Calculated gap between filled and empty levels, distance to the site's neighbours and change in volume per atom of point defects in crystals that contain oxygen

The table below collects the gap between filled and empty levels, distance to the site's neighbours and change in volume per atom of 11 point defects in crystals that contain oxygen, all of them calculated with PBE in VASP.

```
crystal    crystal structure                      defect  gap between filled and empty levels (eV)  mean distance to neighbours (Å)  change in volume (%)
SnO2                I4_1/amd  Pd-doped, cell of 30 atoms                                     1.143                           2.0366                 −1.20
MgO2                    Pa-3                    12.5% Cl                                     0.908                           2.2069                 13.77
Na3SbO4                 P2/c                     12.5% N                                     0.575                           2.0410                  2.43
AlInO3                   R32                     16.7% N                                     0.418                           2.0847                  1.84
Mg3ZnO4               P4/mmm  Cu-doped, cell of 32 atoms                                     0.235                           2.1459                 −0.10
NbVO5                     Cc                       10% N                                     0.139                           1.9752                  2.27
Mg2SiGeO6                 R3  Sb-doped, cell of 40 atoms                                     0.116                           2.1158                  2.70
MgZnO2                 P-4m2  Cu-doped, cell of 32 atoms                                     0.000                           2.0170                 −0.13
Al2O3                    R-3                      25% Ge                                     0.000                           2.1559                 13.75
MgZnCdO3                P3m1  La-doped, cell of 24 atoms                                     0.000                           2.2779                  5.37
HfGeO4                I4_1/a  Al-doped, cell of 24 atoms                                     0.000                           1.8131                 −0.22
```

In this table the change in volume per atom does not follow the gap between filled and empty levels in any evident manner.